**Effective electron mass, volume per atom and band gap of crystals that contain indium**

What follows is a table of effective electron mass, volume per atom and band gap for 10 crystals that contain indium, computed with PW91 in VASP.

| crystal | structure | electron mass (mₑ) | volume per atom (Å³) | band gap (eV) |
|---|---|---|---|---|
| Sc2Al2InN5 | C2/m | 0.48 | 10.6 | 1.46 |
| Sc2GaInO6 | R3 | 0.43 | 11.8 | 3.08 |
| InAlN2 | R-3m | 0.17 | 10.7 | 1.71 |
| InAlN2 | P-4m2 | 0.15 | 13.1 | 1.04 |
| AlIn2N3 | Cmc2_1 | 0.12 | 14.0 | 0.89 |
| KIn2AgSe4 | I-4 | 0.12 | 32.1 | 0.54 |
| AlGa2InS6 | R3 | 0.09 | 19.5 | 0.70 |
| ScInN2 | P4/mmm | 0.09 | 12.3 | 0.40 |
| Ga2InAsP2 | P3m1 | 0.04 | 23.6 | 0.37 |
| Al3In2Sb5 | R3m | 0.03 | 32.6 | 0.34 |

On the whole, the effective electron mass goes up with the band gap: where the band gap is larger, the effective electron mass is mostly larger too. An example that does not fit is Sc2GaInO6, whose band gap of 3.08 eV is larger than the 1.46 eV of Sc2Al2InN5, while its effective electron mass, at 0.43 mₑ, is smaller than the 0.48 mₑ of Sc2Al2InN5. If you separate out the 3 crystals that contain scandium, their mean effective electron mass is 0.33 mₑ, compared with 0.10 mₑ for the rest. These calculations say nothing about whether every one of these crystals can be synthesised, and some exist only on paper.